## Computed mean nearest-neighbour distance, maximum zone-centre phonon frequency without LO shift and band gap for a set of crystals that contain bromine

We calculated the mean nearest-neighbour distance, maximum zone-centre phonon frequency without LO shift and band gap of 6 crystals that contain bromine at the PBE+D4 level with CP2K 2026.2. The values are listed in the table below. The mean atomic mass listed in the table is not a calculated quantity but follows directly from the chemical formula. The band gaps reported here, obtained with PBE+D4, are likely to be somewhat smaller than the measured values.

| crystal | mean nearest-neighbour distance (Å) | max. phonon at Γ, no LO shift (cm⁻¹) | band gap (eV) | mean atomic mass (u) |
|---|---|---|---|---|
| K2BrCl (P4/mmm) | 3.24 | 142 | 4.68 | 48.4 |
| CaCdBr4 (P2/m) | 2.83 | 226 | 2.98 | 78.7 |
| AgBr (rock salt) | 2.87 | 88 | 0.62 | 93.9 |
| CuAuBr2 (P-4m2) | 2.71 | 159 | 0.26 | 105.1 |
| CuHgBr2 (P-4m2) | 2.83 | 154 | 0.00 | 106.0 |
| Hg2PBr (R3m) | 2.59 | 288 | 0.00 | 128.0 |

The band gap and the mean atomic mass are inversely correlated in this set: a larger band gap is mostly accompanied by a lower mean atomic mass.